This table gathers 12 films that contain copper and gives the work function, density of states near the Fermi level and mean nearest-neighbour distance of each, as LDA predicts them in CP2K.

| crystal | crystal structure | film | work function (eV) | DOS within 0.2 eV of the Fermi level (states/eV per atom) | mean nearest-neighbour distance (Å) |
|---|---|---|---|---|---|
| YSc2Cu3(110) | – | 7 Å, Sc at the surface | 3.669 | 1.1 | 2.724 |
| Ni2Cu3(001) | C2/m | 7.9 Å | 4.836 | 1.1 | 2.380 |
| TiCu(001) | P4/nmm | 17.5 Å | 3.961 | 0.9 | 2.536 |
| Ti5Cu2Si3(010) | – | 9 Å, Cu at the surface | 4.172 | 0.9 | 2.428 |
| YCu(110) | – | 7 Å, Y at the surface | 3.442 | 0.9 | 2.826 |
| Ni3CuSn2(001) | – | 13 Å, Sn at the surface | 4.603 | 0.7 | 2.460 |
| MgZnCuO3(001) | – | 9 Å, Cu at the surface | 6.034 | 0.7 | 2.014 |
| CuO(101) | – | 8 Å, O at the surface | 5.791 | 0.7 | 1.852 |
| CuS2(001) | Pa-3 | 8.6 Å | 5.228 | 0.6 | 2.133 |
| CuSe2(100) | Pnnm | 5.0 Å | 5.147 | 0.6 | 2.359 |
| Al5Cu2(110) | – | 10 Å, Cu at the surface | 4.608 | 0.3 | 2.462 |
| CuAg2Sn(100) | Pmn2_1 | 9.2 Å | 4.834 | 0.3 | 2.745 |

Crystals with a larger mean nearest-neighbour distance mostly have a smaller work function. The trend does not hold for CuAg2Sn(100) and Ti5Cu2Si3(010). The mean nearest-neighbour distance of CuAg2Sn(100) (2.745 Å) exceeds that of Ti5Cu2Si3(010) (2.428 Å), while the work function of CuAg2Sn(100) (4.834 eV) is larger than the 4.172 eV of Ti5Cu2Si3(010).